For this report I calculated the density and mean nearest-neighbour distance of 14 crystals of space group Cmmm with MACE-MPA-0, using MACE, and the results are collected in the table. I added the mean atomic mass for comparison. It is taken from the formula and is not an output of the calculations.

\begin{tabular}{lrrr}
\hline
crystal & mean atomic mass (u) & density (g/cm³) & mean nearest-neighbour distance (Å) \\
\hline
TaRu & 141.01 & 14.59 & 2.719 \\
CrW & 117.92 & 13.83 & 2.597 \\
TiW & 115.85 & 11.97 & 2.747 \\
CoRu & 80.00 & 10.22 & 2.560 \\
GdCo4Ni & 75.28 & 8.98 & 2.476 \\
VWSi4 & 57.85 & 7.30 & 2.575 \\
SrLaCuO4 & 50.58 & 6.22 & 2.127 \\
Mn2Co2N & 48.35 & 7.62 & 1.887 \\
VGaS4 & 41.48 & 3.63 & 2.330 \\
CaZnAl8Co2 & 36.60 & 3.50 & 2.504 \\
TiRuO4 & 35.49 & 5.39 & 1.987 \\
Si3SnO8 & 27.58 & 5.01 & 1.819 \\
MgFeF4 & 26.02 & 3.52 & 2.039 \\
Mg3CoF8 & 23.65 & 3.37 & 2.024 \\
\hline
\end{tabular}

Of all the crystals in the table, TiW has the largest mean nearest-neighbour distance (2.747 Å) and Si3SnO8 the smallest (1.819 Å). As far as I can see, the mean atomic mass tends to be higher where the mean nearest-neighbour distance is larger, with some exceptions. I noticed at least one case that does not fit. With 2.504 Å, the mean nearest-neighbour distance of CaZnAl8Co2 is larger than the 2.127 Å of SrLaCuO4, but the mean atomic mass of CaZnAl8Co2 is lower, at 36.60 u against 50.58 u. CrW and VWSi4 have nearly the same mean nearest-neighbour distance (2.597 Å and 2.575 Å), but their mean atomic masses are clearly different, at 117.92 u and 57.85 u.